The table below lists the net spin moment per atom and work function of 6 films with (001) faces, all calculated with LDA in VASP. The structures used here were relaxed beforehand with a different method, PBE.

\begin{tabular}{lrrrr}
\hline
crystal & crystal structure & film & net moment per atom (μB) & work function (eV) \\
\hline
Fe(001) & bcc & 7.1 Å & 2.551 & 4.282 \\
MnGe(001) & P2\_13 & 7.1 Å & 1.055 & 4.617 \\
FeB(001) & Pnma & 6.0 Å & 0.847 & 5.057 \\
FeGe(001) & P2\_13 & 9.3 Å & 0.714 & 4.698 \\
Sr2MnO4(001) & – & 12 Å, Sr at the surface & 0.429 & 3.523 \\
Ti3Al2Cu(001) & P2/m & 6.8 Å & 0.000 & 4.616 \\
\hline
\end{tabular}

It is worth checking whether work function and net spin moment per atom are related. For these crystals, no clear link can be seen.